All entries in the table below, the formation energy and mean nearest-neighbour distance of 8 crystals that contain tellurium, are results of calculations with PBE performed in VASP.

```
crystal	formation energy (eV/atom)	mean nearest-neighbour distance (Å)
Cu2Te (antifluorite)	0.10	2.67
Ge6TeSe2S3 (P4/mmm)	-0.13	2.77
In2Cu2Te2SeS (P1)	-0.35	2.47
Zn2Hg2TeSeS2 (Pm)	-0.37	2.47
ZnCd2TeSeS (Pmm2)	-0.56	2.58
HfReTe2S2 (Imm2)	-0.69	2.55
Na2TeO (P31m)	-0.92	2.18
Sr2Zr2TeSe5 (Amm2)	-1.40	2.81
```

Knowing the mean nearest-neighbour distance of a crystal here tells us little about its formation energy, since the two do not appear to be related in any clear way. Of the crystals in the table, Sr2Zr2TeSe5 has the largest mean nearest-neighbour distance, at 2.81 Å, and Na2TeO the smallest, at 2.18 Å.

Calculations of this kind do not tell us whether all of these crystals can be made, and some of them exist only on paper.